Computed outward shift of the neighbours and maximum shift of a host atom for point defects in crystals that contain aluminium

Listed are 15 point defects in crystals that contain aluminium with their outward shift of the neighbours and maximum shift of a host atom, each calculated with PBEsol in VASP 6.6.1.

| crystal | crystal structure | defect | mean outward shift of neighbours (Å) | max. shift of a host atom (Å) |
|---|---|---|---|---|
| Al2Ga3Sb3As2 | R3m | Sb-on-Al antisite (next to 4 Sb), cell of 30 atoms | 0.24 | 0.36 |
| AlGa5As2P4 | P3m1 | P vacancy (site 3 of 4), cell of 35 atoms | −0.21 | 0.34 |
| ScAlIn2O6 | P-6m2 | In-on-Al antisite, cell of 40 atoms | 0.18 | 0.19 |
| Al5As4P | Cm | As vacancy (site 3 of 4), cell of 29 atoms | −0.30 | 0.53 |
| AlInSbAs | P3m1 | Al vacancy (next to 4 As), cell of 35 atoms | 0.01 | 0.30 |
| AlGaB2P4 | P3m1 | Al-on-B antisite (site 1 of 2), cell of 32 atoms | 0.22 | 0.30 |
| NaAlSi | P4/nmm | Na vacancy, cell of 23 atoms | −0.05 | 0.12 |
| ZrAl3 | I4/mmm | Zr-on-Al antisite (site 2 of 3), cell of 32 atoms | 0.03 | 0.06 |
| Al2SbAs | P3m1 | Al-on-As antisite (site 2 of 3), cell of 48 atoms | 0.05 | 0.07 |
| AlGaIn2Sb4 | R3m | In-on-Ga antisite, cell of 32 atoms | 0.11 | 0.13 |
| AlGa3P4 | Pmm2 | Al vacancy, cell of 31 atoms | −0.15 | 0.16 |
| Al2In4Sb3As3 | Cm | Sb-on-In antisite (site 4 of 4), cell of 24 atoms | 0.15 | 0.95 |
| Ta3Al5 | Pmmm | Ta vacancy (next to 10 Al and 2 Ta), cell of 31 atoms | −0.04 | 0.12 |
| Al5GaN6 | P31m | N vacancy (site 2 of 3), cell of 35 atoms | −0.03 | 0.05 |
| ScAl2Ga3N6 | Cm | N vacancy (next to 2 Al and 2 Ga), cell of 35 atoms | −0.03 | 0.14 |

- No evident pattern links the outward shift of the neighbours to the maximum shift of a host atom among these crystals.
- At the extremes of maximum shift of a host atom stand the Sb-on-In antisite in Al2In4Sb3As3 with 0.95 Å and the N vacancy in Al5GaN6 with 0.05 Å.
- For the 6 crystals that contain arsenic, the maximum shift of a host atom averages 0.42 Å. The remaining crystals average 0.14 Å.